For 13 crystals of space group C2/c, I calculated shear modulus and mean nearest-neighbour distance with MACE-MPA-0 in MACE 0.3.16, and the table collects them.

```
crystal     shear modulus (GPa)  mean nearest-neighbour distance (Å)
TaNbH2O6                     19                               1.5024
MgZnSi2O6                    61                               1.7131
Zn3As2O8                     19                               1.7693
Sc2GeO5                      61                               1.8846
Cu2GeO2                      23                               1.9201
Li3Ni2SbO6                   57                               2.0117
NaFeSn2O6                    27                               2.0395
Ti3CN2                      206                               2.1223
ZrHfTiN3                    130                               2.1888
Ta3NbC4                     208                               2.2313
Cs4SnO4                       8                               2.4243
LaNbS4                       22                               2.4458
In2CuSn2                     11                               2.7741
```

In2CuSn2 has the largest mean nearest-neighbour distance here (2.7741 Å), and TaNbH2O6 the smallest (1.5024 Å). Comparing shear modulus with mean nearest-neighbour distance across the table, I don't see a clear pattern.